The calculations used G0W0@PBE as implemented in VASP. They were carried out for 17 crystals of three elements. The table gives the resulting band gaps. Structures were not relaxed in this step. They had been relaxed beforehand with r2SCAN. Unlike the other columns, the mean atomic mass is fixed by the formula.

```
crystal           band gap (eV)  mean atomic mass (u)
BPO4 (I-4)                 10.6                  17.6
Na3LiCl4 (Pm-3m)            8.2                  27.2
SiGeO4 (I4_1md)             5.7                  27.5
ZrHfO4 (Pc)                 5.4                  55.6
ScInO3 (R-3)                4.7                  41.6
ScTaO4 (I-4m2)              4.2                  48.3
YTaO4 (P2_1/c)              4.2                  55.6
Na3ClO (Pm-3m)              4.2                  24.1
Ba2TeS (R-3m)               2.7                 108.6
Zn2SeS (P-4m2)              2.6                  60.4
AlGa4As5 (I-4)              1.6                  68.0
AlIn5P6 (Pmm2)              1.4                  65.6
LiAsSe2 (Cc)                1.3                  60.0
InAlSb2 (R3m)               1.0                  96.3
Ga2HgTe4 (I-42m)            1.0                 121.5
InAlSb2 (P3m1)              0.9                  96.3
In3BN4 (P3m1)               0.5                  51.4
```

Where the band gap is larger, the mean atomic mass is mostly lower. An exception appears with Ba2TeS and In3BN4. With 2.7 eV, Ba2TeS has the larger band gap, while In3BN4 has 0.5 eV. The mean atomic mass of Ba2TeS, 108.6 u, is higher than the 51.4 u of In3BN4.